## Films with (11-20) faces that contain lutetium: density of states near the Fermi level, surface energy and mean nearest-neighbour distance

So what we're looking at is density of states near the Fermi level, surface energy and mean nearest-neighbour distance for 8 films with (11-20) faces that contain lutetium, all calculated with PBEsol in VASP 6.6.1.

\begin{tabular}{lrrrrr}
\hline
crystal & crystal structure & film & DOS within 0.2 eV of the Fermi level (states/eV per atom) & surface energy (J/m²) & mean nearest-neighbour distance (Å) \\
\hline
Lu2BiP(11-20) & R-3m & 8.0 Å & 0.303 & 1.2 & 2.7497 \\
LuYPCl(11-20) & R3m & 7.8 Å & 0.516 & 1.1 & 2.6615 \\
LuTe(11-20) & NiAs type & 10.0 Å & 0.639 & 0.9 & 2.9137 \\
LuScPCl(11-20) & R3m & 5.7 Å & 0.654 & 1.1 & 2.5832 \\
BaLu2Zr(11-20) & P-6m2 & 6.9 Å & 1.437 & 0.7 & 3.1988 \\
LuZrHf2(11-20) & P-6m2 & 4.8 Å & 1.516 & 1.7 & 2.9874 \\
LuMg(11-20) & WC type & 8.2 Å & 1.559 & 1.0 & 3.2170 \\
Lu(11-20) & hcp & 10.4 Å & 1.714 & 1.3 & 3.2736 \\
\hline
\end{tabular}

If you sort by mean nearest-neighbour distance, you'll see that the density of states near the Fermi level mostly goes up along with it, so a larger mean nearest-neighbour distance tends to come with a higher density of states near the Fermi level. Against the trend, Lu2BiP(11-20) has a larger mean nearest-neighbour distance than LuScPCl(11-20), 2.7497 Å against 2.5832 Å, and a density of states near the Fermi level that is lower, 0.303 states/eV per atom against 0.654 states/eV per atom. Among these crystals, Lu(11-20) has the largest mean nearest-neighbour distance, 3.2736 Å, while LuScPCl(11-20) has the smallest, 2.5832 Å.